Calculated values for crystals of three elements, band gaps

For 10 crystals of three elements we calculated the band gaps with LDA, using GPAW. The results are collected in the table below. Keep in mind that the geometries come from an earlier relaxation with PBE. Unlike the other columns, the mean atomic mass needs no calculation, since the formula alone determines it.

```
crystal   structure  mean atomic mass (u)  band gap (eV)
HfTiO4       I4_1md                    48            2.3
ScAsO4     I4_1/amd                    31            3.4
ScAlO3       I4/mcm                    24            2.7
AlCuTe2        R-3m                    86            0.0
Co3Rh2Ru       P3m1                    81            0.0
In2PN          P3m1                    69            0.0
Ta2NbC3       P-3m1                    82            0.0
TaNbSe5        I4mm                    96            0.0
AlIn3O6          R3                    47            1.5
YTaO4          P2/c                    56            3.9
```

The 5 crystals that contain oxygen have a mean band gap of 2.8 eV. The others average 0.0 eV. Sorting by mean atomic mass and by band gap gives broadly opposite orders, since crystals with a higher mean atomic mass tend to have a smaller band gap. YTaO4 and ScAlO3 go against this tendency. The mean atomic mass of YTaO4 (56 u) is higher than that of ScAlO3 (24 u), yet its band gap (3.9 eV) is larger than the band gap of ScAlO3 (2.7 eV).